Maximum atomic spin moment and band gap of crystals that contain oxygen

Calculations with HSE06 in VASP 6.6.1 provide the maximum atomic spin moment and band gap of the 10 crystals that contain oxygen compiled below. Structural relaxation preceded the calculations and was carried out with PBE. Mean atomic masses were determined from the formulas and are not computed results.

| crystal | structure | mean atomic mass (u) | max. spin moment of an atom (μB) | band gap (eV) |
|---|---|---|---|---|
| MnO2 | P4_2nm | 29.0 | 2.90 | 1.855 |
| SrCu2B2O6 | I4/mcm | 30.2 | 0.70 | 3.266 |
| ZrMn2SnO6 | R3 | 41.6 | 4.55 | 3.399 |
| Sr2TiRuO6 | I4/m | 42.0 | 1.49 | 0.000 |
| EuCO3 | R3m | 42.4 | 6.73 | 2.717 |
| ScFe2BiO6 | R3 | 46.2 | 4.14 | 2.967 |
| SrRuO3 | cubic perovskite | 47.3 | 1.38 | 0.000 |
| Sr2RuSnO6 | P4/mmm | 49.1 | 1.49 | 0.000 |
| AlRuBi2O6 | R3 | 64.2 | 0.77 | 0.000 |
| NdO | rock salt | 80.1 | 3.11 | 0.000 |

The mean band gap is 0.000 eV among the 4 crystals that contain ruthenium and 2.367 eV among the remainder. Crystals with a larger band gap tend to have a lower mean atomic mass. ZrMn2SnO6 and MnO2 run counter to this trend. The band gap is 3.399 eV for ZrMn2SnO6 and 1.855 eV for MnO2, whereas the mean atomic mass is 41.6 u and 29.0 u, so that the mean atomic mass of ZrMn2SnO6 is higher despite its larger band gap. The calculations say nothing about whether all of these crystals can be made, and some of them exist only on paper.